Computed values of density and volume per atom for crystals that contain gallium

The table below contains 6 crystals that contain gallium, together with their density and volume per atom as calculated in SevenNet 0.13.0 with SevenNet-l3i5. Unlike the other columns, the mean atomic mass is not calculated but taken from the formula.

```
crystal	structure	density (g/cm³)	mean atomic mass (u)	volume per atom (Å³)
GaBP2	P3m1	3.72	35.62	15.893
Ga3AlN4	Cm	5.30	36.52	11.447
GaAlP2	Cm	3.17	39.66	20.789
Mn3GaFe3P	P-4m2	7.71	54.13	11.665
GaAl3As4	P2/m	4.93	56.29	18.945
Mn3Ga	Fm-3m	8.12	58.63	11.995
```

Crystals with a higher density tend to have a smaller volume per atom. The tendency does not hold for every pair. For Mn3Ga, the density is higher than for Ga3AlN4 (8.12 g/cm³ and 5.30 g/cm³), but the volume per atom is larger (11.995 Å³ and 11.447 Å³). Although Mn3Ga has the larger volume per atom, it is the denser of the two. The reason is that its atoms are heavier on average, 58.63 u against 36.52 u for Ga3AlN4, and density is the mean atomic mass divided by the volume per atom.